## Summary of minimum direct gap, electron affinity and mean nearest-neighbour distance for films with (110) faces

Below are the minimum direct gap, electron affinity and mean nearest-neighbour distance of 8 films with (110) faces. All values were calculated with RPBE in SIESTA.

| crystal | crystal structure | film | minimum direct gap (eV) | electron affinity (eV) | mean nearest-neighbour distance (Å) |
|---|---|---|---|---|---|
| ZrSiO4(110) | I4_1/amd | 4.7 Å | 3.86 | 3.760 | 1.755 |
| SiGeO4(110) | I4_1md | 6.5 Å | 2.47 | 5.761 | 1.796 |
| TiO2(110) | rutile | 13.1 Å | 2.06 | 4.985 | 1.882 |
| AlN(110) | zinc blende | 4.7 Å | 2.01 | 3.421 | 1.843 |
| BSb(110) | zinc blende | 7.4 Å | 1.11 | 4.256 | 2.272 |
| LuN(110) | rock salt | 10.1 Å | 0.81 | 2.022 | 2.257 |
| Sn4PbTe5(110) | I4/mmm | 12.9 Å | 0.76 | 3.410 | 3.065 |
| KNaAu2(110) | P4/mmm | 5.3 Å | 0.36 | 2.564 | 3.146 |

ZrSiO4(110) had the largest minimum direct gap, 3.86 eV, and KNaAu2(110) the smallest, 0.36 eV. A larger minimum direct gap tended to go with a smaller mean nearest-neighbour distance.

A counterexample was TiO2(110) compared with AlN(110). Its minimum direct gap of 2.06 eV exceeded the 2.01 eV of AlN(110), but its mean nearest-neighbour distance of 1.882 Å was larger than the 1.843 Å of AlN(110). For the crystals that contain oxygen, 3 in all, the mean minimum direct gap came to 2.80 eV. The others averaged 1.01 eV.